## Calculated mean nearest-neighbour distance and density of crystals that contain carbon

We calculated the mean nearest-neighbour distance and density of 19 crystals that contain carbon with PBEsol, running VASP 6.6.1, and the values are set out in the table below. The mean atomic mass was derived from the formula of each crystal rather than from the calculations.

<table>
<tr><th>crystal</th><th>structure</th><th>mean atomic mass (u)</th><th>mean nearest-neighbour distance (Å)</th><th>density (g/cm³)</th></tr>
<tr><td>SiC2O6</td><td>C222</td><td>16.5</td><td>1.40</td><td>2.77</td></tr>
<tr><td>Co5C8</td><td>F-43m</td><td>30.1</td><td>1.78</td><td>4.68</td></tr>
<tr><td>Si7Ge3SnC5</td><td>Pm</td><td>37.1</td><td>2.01</td><td>4.52</td></tr>
<tr><td>V4CN3</td><td>Cmmm</td><td>32.2</td><td>2.03</td><td>6.23</td></tr>
<tr><td>Ti2VC2</td><td>P6_3/mmc</td><td>34.1</td><td>2.05</td><td>4.96</td></tr>
<tr><td>Ti8C5</td><td>R-3m</td><td>34.1</td><td>2.10</td><td>4.69</td></tr>
<tr><td>SiSn2C2</td><td>R3m</td><td>57.9</td><td>2.14</td><td>5.73</td></tr>
<tr><td>Si9C</td><td>Imm2</td><td>26.5</td><td>2.17</td><td>2.48</td></tr>
<tr><td>Nb6CN5</td><td>P2/m</td><td>53.3</td><td>2.18</td><td>8.36</td></tr>
<tr><td>Ta3W2C5</td><td>R-3m</td><td>97.1</td><td>2.19</td><td>15.09</td></tr>
<tr><td>Nb4CN3</td><td>P-6m2</td><td>53.2</td><td>2.22</td><td>8.20</td></tr>
<tr><td>Zr2TiC3</td><td>I4/mmm</td><td>44.4</td><td>2.22</td><td>6.20</td></tr>
<tr><td>AlMo3C2</td><td>P6_3/mmc</td><td>56.5</td><td>2.22</td><td>7.67</td></tr>
<tr><td>Zr2Ta2PC2N</td><td>P4/mmm</td><td>76.7</td><td>2.24</td><td>9.92</td></tr>
<tr><td>Si8Sn3C</td><td>C222</td><td>49.4</td><td>2.25</td><td>3.95</td></tr>
<tr><td>Hf2NbC3</td><td>I4/mmm</td><td>81.0</td><td>2.25</td><td>11.43</td></tr>
<tr><td>NaTi2AsC</td><td>P4mm</td><td>41.1</td><td>2.25</td><td>3.59</td></tr>
<tr><td>GeSnPb6C6</td><td>R3m</td><td>107.6</td><td>2.29</td><td>9.10</td></tr>
<tr><td>Ge4Sn2Pb3C</td><td>R3m</td><td>116.2</td><td>2.55</td><td>6.96</td></tr>
</table>

The mean nearest-neighbour distance ranged from 1.40 Å for SiC2O6 to 2.55 Å for Ge4Sn2Pb3C. Where the mean atomic mass was higher, the mean nearest-neighbour distance was mostly larger too. An exception was found in SiSn2C2 and NaTi2AsC. Although the mean atomic mass was higher for SiSn2C2 (57.9 u) than for NaTi2AsC (41.1 u), the mean nearest-neighbour distance of SiSn2C2 was smaller: 2.14 Å against 2.25 Å. The comparison of Ta3W2C5 with Si8Sn3C gave one more exception. In spite of the higher mean atomic mass of Ta3W2C5, 97.1 u compared with 49.4 u, its mean nearest-neighbour distance of 2.19 Å was smaller than the 2.25 Å of Si8Sn3C.